## Crystals of space group Imm2 that contain phosphorus: longitudinal speed of sound, formation energy, Poisson's ratio and bulk modulus

Using UPET 0.3.1 at the PET-OMAD-S level, we have calculated the longitudinal speed of sound, formation energy, Poisson's ratio and bulk modulus of 14 crystals of space group Imm2 that contain phosphorus, and the table below sets them side by side.

```
crystal    longitudinal speed of sound (km/s)  formation energy (eV/atom)  Poisson's ratio  bulk modulus (GPa)
Nb2AsP                                   6.15                      −0.917             0.28                 167
Ga3AsP2                                  5.31                      −0.370             0.26                  72
Ga5Bi3P2                                 3.57                      −0.058             0.29                  50
Nb6AsP5                                  6.54                      −1.040             0.28                 174
B3P2N                                   11.60                      −0.438             0.18                 202
Ga2BAs2P                                 5.63                      −0.151             0.24                  86
In3AsP2                                  4.45                      −0.200             0.29                  61
Al3As2P                                  6.09                      −0.475             0.28                  72
Ga3AsPN                                  5.52                      −0.231             0.28                  94
Al3AsP2                                  6.79                      −0.521             0.28                  78
AlGa2As2P                                5.25                      −0.384             0.27                  70
TaNbP2                                   6.04                      −1.069             0.26                 189
Ga3SbAsP                                 4.63                      −0.242             0.26                  63
Ga3As2P                                  4.95                      −0.340             0.26                  69
```

The table suggests that the longitudinal speed of sound generally runs against the formation energy: crystals whose formation energy is higher mostly have a longitudinal speed of sound that is lower. Looking closely, B3P2N and TaNbP2 do not fit the pattern. The formation energy is −0.438 eV/atom for B3P2N and −1.069 eV/atom for TaNbP2, while the longitudinal speed of sound is 11.60 km/s for B3P2N and 6.04 km/s for TaNbP2, so the longitudinal speed of sound of B3P2N is higher. Consider Al3AsP2 −0.521 eV/atom, Ga3AsP2 −0.370 eV/atom, In3AsP2 −0.200 eV/atom. Here one element moves down its group of the periodic table, and the formation energy grows steadily from one member to the next. Calculations of this type leave open whether all the crystals listed can be made, and some of them have so far existed only on paper.